# Exercise: density and mean nearest-neighbour distance for a set of crystals of space group Pmm2 that contain sulfur

In the table, 11 crystals of space group Pmm2 that contain sulfur appear with their density and mean nearest-neighbour distance. Each value was calculated with PBEsol in VASP.

\begin{tabular}{lrr}
\hline
crystal & density (g/cm³) & mean nearest-neighbour distance (Å) \\
\hline
Mg6Te2SeS3 & 3.03 & 2.538 \\
Pb4TeSe2S & 8.17 & 2.987 \\
K2Sc2TeSO2 & 2.96 & 2.323 \\
Fe4Te3S & 6.61 & 2.336 \\
ZnCdHg2Se2S2 & 6.58 & 2.474 \\
ZrHfSiGeS2 & 7.20 & 2.605 \\
MnPdS2 & 5.14 & 2.299 \\
Hg2Pb2Te2SeS & 6.90 & 2.731 \\
CaZnSO & 3.77 & 2.258 \\
SnPb3Se2S2 & 7.47 & 2.871 \\
BeHg3TeS3 & 8.48 & 2.563 \\
\hline
\end{tabular}

Crystals with a larger mean nearest-neighbour distance mostly had a higher density as well, though the tendency was not strict. One exception was Mg6Te2SeS3. Its mean nearest-neighbour distance of 2.538 Å was larger than the 2.336 Å of Fe4Te3S, but its density of 3.03 g/cm³ was lower than the 6.61 g/cm³ of Fe4Te3S.